The values in this table come from GLLB-SC calculations in GPAW 26.7.0 and cover the band gaps of 10 crystals that contain zirconium. A relaxation with PBE precedes these calculations and supplies the crystal structures. The calculations do not produce the mean atomic mass. It comes directly from the chemical formula.

```
crystal,structure,mean atomic mass (u),band gap (eV)
ZrTiO4,P4/nbm,33.85,5.20
Zr2HfSiO8,I-4,43.08,7.22
ZrHfGe2O8,I-4,45.25,6.67
SrZrO3,P4mm,45.37,6.41
ZrSnO4,P-4m2,45.66,3.70
BaSrZr2O6,P4/mmm,50.34,6.22
Zr2HfO6,I4/mmm,50.77,6.29
Ba2ZrTiO6,Fm-3m,50.97,4.59
ZrHf2TiO8,P-4m2,52.01,4.22
ZrHfO4,Pban,55.62,7.38
```

- ZrSnO4 marks the lower end of the band gap values with 3.70 eV, and ZrHfO4 the upper end with 7.38 eV.
- The mean atomic mass does not follow the band gap in any clear way here.
- Averaged over the 3 crystals that contain titanium, the band gap is 4.67 eV, compared with 6.27 eV for the rest.

Calculations of this kind do not show whether all of these crystals can be made, and some of them exist only on paper.